Table 1 lists the band gap, formation energy and density of 16 crystals of space group P4/mmm that contain oxygen, calculated at the r2SCAN+D3(BJ) level with the unnamed plane-wave code. Only the mean atomic mass is derived from the formula, not from the calculations.

| crystal | mean atomic mass (u) | band gap (eV) | formation energy (eV/atom) | density (g/cm³) |
|---|---|---|---|---|
| GaAuO2 | 74.67 | 0.000 | −0.5000 | 9.5 |
| InAgO2 | 63.67 | 0.000 | −0.6931 | 7.4 |
| Ca2TaTlO6 | 56.15 | 0.223 | −2.4062 | 6.7 |
| Ca2LuTaO6 | 53.21 | 0.930 | −3.2329 | 6.5 |
| BaSnSeO2 | 73.40 | 0.000 | −1.6954 | 6.4 |
| BaSnTeO2 | 83.13 | 0.000 | −1.2755 | 6.3 |
| LaTi2AgO6 | 43.85 | 2.292 | −3.0447 | 6.3 |
| BaSnSO2 | 64.02 | 0.000 | −1.9031 | 6.0 |
| Ca2TaInO6 | 47.19 | 1.426 | −2.7977 | 5.9 |
| AlAgO2 | 41.71 | 0.000 | −1.5418 | 5.8 |
| Ca2TaAlO6 | 38.41 | 2.129 | −3.3197 | 5.6 |
| ScAgO2 | 46.21 | 0.000 | −1.8225 | 5.5 |
| SrZrTeO2 | 67.69 | 2.019 | −2.4460 | 5.3 |
| Ca2ScTaO6 | 40.21 | 2.441 | −3.3728 | 5.2 |
| SrZrSeO2 | 57.96 | 2.314 | −2.8349 | 5.1 |
| SrZrSO2 | 48.58 | 2.401 | −3.0156 | 4.6 |

Crystals with a higher formation energy tend to have a smaller band gap. One departure from this trend involves SrZrSeO2 and Ca2LuTaO6: although the formation energy of SrZrSeO2 is higher (−2.8349 eV/atom versus −3.2329 eV/atom), its band gap, 2.314 eV, is larger than that of Ca2LuTaO6, 0.930 eV. Nor does the tendency hold for SrZrSO2 and Ca2TaAlO6. Here the formation energy of SrZrSO2, −3.0156 eV/atom, is higher than the −3.3197 eV/atom of Ca2TaAlO6, but the corresponding band gap values are 2.401 eV and 2.129 eV, so the band gap of SrZrSO2 is larger. For Ca2TaTlO6 and SrZrTeO2, the formation energy is nearly identical (−2.4062 eV/atom, −2.4460 eV/atom), while the band gap differs clearly (0.223 eV, 2.019 eV).